# Calculated mean nearest-neighbour distance and minimum direct gap for sheets that contain phosphorus

The table lists the mean nearest-neighbour distance and minimum direct gap of 9 sheets that contain phosphorus, calculated with rVV10 in the unnamed plane-wave code.

```
crystal	form	mean nearest-neighbour distance (Å)	minimum direct gap (eV)
BP	3 layers	1.86	0.31
AlB3P4	2 layers	1.94	0.31
AgBP2S6	3 layers	2.06	1.12
SiP	2 layers	2.29	1.42
MgPSe3	3 layers	2.34	1.90
GaAsP2Se6	single layer	2.38	1.13
Ge3As2P	single layer	2.44	1.43
Sn2AsPCl2	single layer	2.44	1.29
ZrTiP2Cl2	single layer	2.51	1.68
```

A larger mean nearest-neighbour distance mostly goes with a larger minimum direct gap in this table. Sn2AsPCl2 goes against this tendency. Its mean nearest-neighbour distance is larger than that of MgPSe3 (2.44 Å against 2.34 Å), yet its minimum direct gap, 1.29 eV, is smaller than the 1.90 eV of MgPSe3.